Computed substitution energy and gap between filled and empty levels of some nitrogen-doped crystals

Calculations with r2SCAN in VASP give the substitution energy and gap between filled and empty levels of the 14 nitrogen-doped crystals collected in the table.

<table>
<tr><th>crystal</th><th>crystal structure</th><th>defect</th><th>substitution energy (eV)</th><th>gap between filled and empty levels (eV)</th></tr>
<tr><td>Al3GaO6</td><td>Cm</td><td>N-doped, cell of 40 atoms</td><td>5.685</td><td>1.365</td></tr>
<tr><td>Lu2TaNbO8</td><td>P2</td><td>N-doped, cell of 24 atoms</td><td>5.275</td><td>1.277</td></tr>
<tr><td>CaFe2Si4O12</td><td>C2</td><td>N-doped, cell of 38 atoms</td><td>4.663</td><td>1.078</td></tr>
<tr><td>SnO2</td><td>P4_2/mnm</td><td>N-doped, cell of 48 atoms</td><td>4.527</td><td>1.833</td></tr>
<tr><td>TiNiO3</td><td>R-3</td><td>N-doped, cell of 40 atoms</td><td>4.470</td><td>0.442</td></tr>
<tr><td>In5AgSe4S4</td><td>P-42m</td><td>N-doped, cell of 28 atoms</td><td>3.049</td><td>0.411</td></tr>
<tr><td>Sn2SeS3</td><td>Imm2</td><td>N-doped, cell of 24 atoms</td><td>2.695</td><td>0.913</td></tr>
<tr><td>MgSn2Se2S</td><td>P-3m1</td><td>N-doped, cell of 24 atoms</td><td>2.424</td><td>0.000</td></tr>
<tr><td>SnTe</td><td>rock salt</td><td>N-doped, cell of 32 atoms</td><td>2.106</td><td>0.000</td></tr>
<tr><td>Al4SbAs2P</td><td>P-42m</td><td>N-doped, cell of 64 atoms</td><td>0.414</td><td>0.771</td></tr>
<tr><td>GaAlP2</td><td>R3m</td><td>N-doped, cell of 28 atoms</td><td>-0.010</td><td>0.892</td></tr>
<tr><td>HfSi4C5</td><td>I-4</td><td>N-doped, cell of 40 atoms</td><td>-0.445</td><td>0.000</td></tr>
<tr><td>CaC2</td><td>C2/m</td><td>N-doped, cell of 24 atoms</td><td>-1.246</td><td>0.000</td></tr>
<tr><td>TiSiC2</td><td>Cm</td><td>N-doped, cell of 40 atoms</td><td>-2.507</td><td>0.000</td></tr>
</table>

The substitution energy of N-doped SnO2 (4.527 eV) is close to that of N-doped TiNiO3 (4.470 eV). Their gap between filled and empty levels, however, differs clearly: 1.833 eV against 0.442 eV. By and large, substitution energy and gap between filled and empty levels rise together in this table, with a higher substitution energy usually meaning a larger gap between filled and empty levels.

Compare N-doped In5AgSe4S4 with N-doped GaAlP2. The substitution energy of N-doped In5AgSe4S4 is 3.049 eV, that of N-doped GaAlP2 -0.010 eV, and yet the gap between filled and empty levels of N-doped In5AgSe4S4 (0.411 eV) is smaller than that of N-doped GaAlP2 (0.892 eV). The 5 crystals that contain oxygen have a mean gap between filled and empty levels of 1.199 eV, the others one of 0.332 eV.

The defects are neutral, and their energies refer to atoms exchanged with the pure elements.